The table lists the band gap and effective electron mass of 15 crystals of space group P-3m1, calculated with r2SCAN in the unnamed plane-wave code.

\begin{tabular}{lrr}
\hline
crystal & band gap (eV) & electron mass (mₑ) \\
\hline
TiSiO4 & 3.77 & 1.29 \\
Hf2CN4 & 2.81 & 0.90 \\
Ba5Ta2Nb2O15 & 3.71 & 0.90 \\
BaSrCa2Nb2O9 & 3.61 & 0.83 \\
Y2O3 & 4.69 & 0.80 \\
Sr5Ta2Nb2O15 & 3.66 & 0.77 \\
SrCa3Nb2O9 & 3.49 & 0.74 \\
Ba2CaZr3O9 & 3.77 & 0.52 \\
HfSnO4 & 2.98 & 0.50 \\
Ca2ZnO3 & 3.76 & 0.40 \\
Ba3ZrSn2O9 & 3.52 & 0.35 \\
YGa2InO6 & 2.56 & 0.32 \\
Ba3ZrPb2O9 & 1.49 & 0.24 \\
InAlN2 & 1.51 & 0.21 \\
CaCu2Se2 & 1.17 & 0.15 \\
\hline
\end{tabular}

The effective electron mass mostly increases together with the band gap. Compared with Hf2CN4, Ca2ZnO3 has a larger band gap (3.76 eV against 2.81 eV) but a smaller effective electron mass (0.40 mₑ against 0.90 mₑ), contrary to the trend.

Ba2CaZr3O9 and BaSrCa2Nb2O9 likewise do not follow the tendency. The band gap is larger for Ba2CaZr3O9 (3.77 eV) than for BaSrCa2Nb2O9 (3.61 eV), whereas the effective electron mass is smaller for Ba2CaZr3O9 (0.52 mₑ) than for BaSrCa2Nb2O9 (0.83 mₑ). The band gap spans from 1.17 eV for CaCu2Se2 to 4.69 eV for Y2O3.